Here we look at 16 crystals that contain cobalt. For each one the table gives longitudinal speed of sound, Debye temperature, density and shear modulus, calculated with PBEsol using Quantum ESPRESSO 7.5. These results come from calculations alone. They do not show that all of the crystals can be made, and some have only ever existed on paper.

| crystal | longitudinal speed of sound (km/s) | elastic Debye temperature (K) | density (g/cm³) | shear modulus (GPa) |
|---|---|---|---|---|
| AlCoCu (half-Heusler) | 5.08 | 196.2 | 6.069 | 11.6 |
| ZnAlCo (half-Heusler) | 5.36 | 339.2 | 5.835 | 35.2 |
| CoSe (rock salt) | 4.94 | 295.6 | 8.075 | 36.5 |
| NbCoSb (half-Heusler) | 5.46 | 355.9 | 8.844 | 66.8 |
| Na2GaCoO4 (C2/m) | 7.11 | 641.1 | 5.045 | 87.2 |
| Co3PtSi4 (R3) | 6.34 | 469.4 | 8.791 | 88.1 |
| CoRuSi2 (P4/mmm) | 6.90 | 500.4 | 7.872 | 89.3 |
| NaLiCo2O4 (R-3m) | 7.36 | 680.1 | 5.108 | 90.7 |
| NbGaCo2 (P4/mmm) | 6.05 | 451.4 | 9.334 | 92.1 |
| YCo2Si2 (I4/mmm) | 6.96 | 559.0 | 6.162 | 103.6 |
| V4Co4Si3Ge (P-43m) | 7.44 | 584.5 | 6.349 | 109.1 |
| Al3CoRh2 (P-3m1) | 6.80 | 540.6 | 7.612 | 109.5 |
| Al3Co2Rh (P-3m1) | 7.11 | 587.8 | 7.002 | 115.4 |
| Co4Si3Ge (R3) | 7.13 | 588.2 | 7.492 | 115.6 |
| BeAlCo2 (Heusler) | 7.51 | 666.4 | 6.422 | 120.7 |
| Be5Co (F-43m) | 9.70 | 1020.9 | 3.637 | 140.8 |

Sorting the rows by longitudinal speed of sound reveals a pattern. Crystals whose longitudinal speed of sound is higher tend to have a shear modulus that is higher, though not in every case. The tendency does not hold everywhere. Take Na2GaCoO4 and NbGaCo2. The longitudinal speed of sound of Na2GaCoO4 is 7.11 km/s and that of NbGaCo2 is 6.05 km/s, so Na2GaCoO4 has the higher longitudinal speed of sound. Even so, the shear modulus of Na2GaCoO4 is lower than that of NbGaCo2, 87.2 GPa compared with 92.1 GPa.